The table below lists the work function and surface energy of 12 films with (0001) faces, all calculated with PBEsol in GPAW 26.7.0.

| crystal | crystal structure | film | work function (eV) | surface energy (J/m²) |
|---|---|---|---|---|
| Ni3S2(0001) | R32 | 14.0 Å | 5.35 | 1.549 |
| Co(0001) | hcp | 9.9 Å | 5.15 | 3.255 |
| Cu9Au2Pt(0001) | P-3m1 | 12.8 Å | 5.08 | 1.409 |
| Ag3Au(0001) | P6_3/mmc | 9.4 Å | 4.70 | 0.962 |
| Te(0001) | P3_221 | 21.8 Å | 4.56 | 0.474 |
| InMo3Te3(0001) | P6_3/m | 4.6 Å | 4.55 | 0.926 |
| Ti(0001) | hcp | 9.2 Å | 4.55 | 2.163 |
| NbSi2(0001) | P6_422 | 13.1 Å | 4.11 | 2.522 |
| Mg3Ag(0001) | P6_3/mmc | 7.3 Å | 4.01 | 0.805 |
| Fe3Ni2(0001) | R-3m | 8.1 Å | 3.91 | 2.598 |
| Li3Ag(0001) | P6_3/mmc | 9.3 Å | 3.46 | 0.676 |
| Lu(0001) | hcp | 16.1 Å | 3.44 | 1.295 |

- If you compare the surface energy with the work function, you will not find a consistent pattern in this table.
- Of all the crystals here, Co(0001) has the highest surface energy (3.255 J/m²), while Te(0001) has the lowest (0.474 J/m²).
- For the 3 crystals in the table that contain silver, the surface energy averages 0.814 J/m². The other crystals have a mean surface energy of 1.799 J/m².